### Distance to the site's neighbours and change in volume per atom: lutetium-doped crystals that contain oxygen

Each of the 9 lutetium-doped crystals that contain oxygen in this table has its distance to the site's neighbours and change in volume per atom given, calculated with MACE-MPA-0 in MACE 0.3.16.

| crystal | crystal structure | defect | mean distance to neighbours (Å) | change in volume (%) |
|---|---|---|---|---|
| CaCdC2O6 | R-3 | Lu-doped, cell of 40 atoms | 2.232 | -1.74 |
| In2O3 | R-3c | Lu-doped, cell of 30 atoms | 2.228 | 0.23 |
| MgO2 | Pa-3 | Lu-doped, cell of 48 atoms | 2.205 | 1.40 |
| HfO2 | P4_2/nmc | Lu-doped, cell of 24 atoms | 2.217 | 1.39 |
| TiO2 | I4_1/amd | Lu-doped, cell of 30 atoms | 2.146 | 2.68 |
| Al2O3 | R-3c | Lu-doped, cell of 40 atoms | 2.137 | 3.30 |
| SrTiO3 | cubic perovskite | Lu-doped, cell of 40 atoms | 2.681 | -0.95 |
| SrCu2O2 | I4_1/amd | Lu-doped, cell of 30 atoms | 2.294 | -2.13 |
| ZrSiO4 | I4_1/amd | Lu-doped, cell of 48 atoms | 2.294 | 0.83 |

Crystals with a larger distance to the site's neighbours mostly have a smaller change in volume per atom. Lu-doped SrTiO3 and Lu-doped SrCu2O2 go against this. Lu-doped SrTiO3 has the larger distance to the site's neighbours, 2.681 Å to 2.294 Å, while its change in volume per atom of -0.95 % is larger than the -2.13 % of Lu-doped SrCu2O2. Lu-doped CaCdC2O6 (distance to the site's neighbours 2.232 Å) and Lu-doped HfO2 (distance to the site's neighbours 2.217 Å) are nearly level in distance to the site's neighbours. In change in volume per atom they differ clearly, -1.74 % against 1.39 %. The change in volume per atom ranges from -2.13 % for Lu-doped SrCu2O2 up to 3.30 % for Lu-doped Al2O3.